## Crystals that contain nitrogen: Young's modulus and elastic constant C12

Calculated Young's modulus and elastic constant C12 for 9 crystals that contain nitrogen follow. Method: MACE-MPA-0, program: MACE 0.3.16.

```
crystal    structure  Young's modulus (GPa)  C12 (GPa)
Ni3Sn2IN         R3m                  55.71       37.3
AlIn2As2N       P3m1                  71.62       49.9
VFe2N3          P3m1                  79.60      122.5
Cr4MoN5         R-3m                 137.92      123.8
Hf3N4          Fd-3m                 201.75      161.5
TaV4CN4         P3m1                 285.12      188.0
AlGa2N3        P-3m1                 318.25      127.8
Si3N4         P6_3/m                 323.76      173.7
Zr2Ti2CN3       R-3m                 381.44      144.5
```

A higher elastic constant C12 generally goes with a higher Young's modulus, though not in every case. The tendency does not hold for TaV4CN4 and Zr2Ti2CN3. Despite a higher elastic constant C12 (188.0 GPa against 144.5 GPa), TaV4CN4 has a lower Young's modulus, 285.12 GPa against 381.44 GPa. At the top of the elastic constant C12 range is TaV4CN4 with 188.0 GPa. At the bottom is Ni3Sn2IN with 37.3 GPa. Calculations like these say nothing about synthesis. Some of the crystals listed exist only on paper.